MACE 0.3.16 calculations with MACE-MPA-0 gave the mean nearest-neighbour distance and surface energy of the 11 films with (10-10) faces in the table.

\begin{tabular}{lrrrr}
\hline
crystal & crystal structure & film & mean nearest-neighbour distance (Å) & surface energy (J/m²) \\
\hline
TaN(10-10) & P-62m & 15.1 Å & 2.02 & 2.67 \\
RhB(10-10) & NiAs type & 11.6 Å & 2.07 & 2.62 \\
HfTi2N3(10-10) & P-3m1 & 10.6 Å & 2.07 & 2.53 \\
HfAl2(10-10) & P6\_3/mmc & 13.6 Å & 2.73 & 1.67 \\
CoNi2Si6(10-10) & P-3m1 & 6.6 Å & 2.30 & 1.43 \\
MgO(10-10) & wurtzite & 11.4 Å & 1.95 & 1.29 \\
Pt2Ge(10-10) & P-62m & 17.7 Å & 2.50 & 1.25 \\
Sc2GaInO6(10-10) & P-3m1 & 11.7 Å & 2.04 & 0.83 \\
NiBi(10-10) & NiAs type & 14.5 Å & 2.65 & 0.70 \\
BaNaP(10-10) & P-62m & 6.8 Å & 3.01 & 0.59 \\
HfSiO4(10-10) & P6\_3mc & 5.1 Å & 1.70 & 0.37 \\
\hline
\end{tabular}

The mean nearest-neighbour distance ranges from 1.70 Å for HfSiO4(10-10) to 3.01 Å for BaNaP(10-10). No pattern connecting mean nearest-neighbour distance and surface energy emerges from this table. For HfTi2N3(10-10), the mean nearest-neighbour distance is 2.07 Å and the surface energy is 2.53 J/m². For Sc2GaInO6(10-10), they are 2.04 Å and 0.83 J/m². The mean nearest-neighbour distances nearly agree, while the surface energies do not.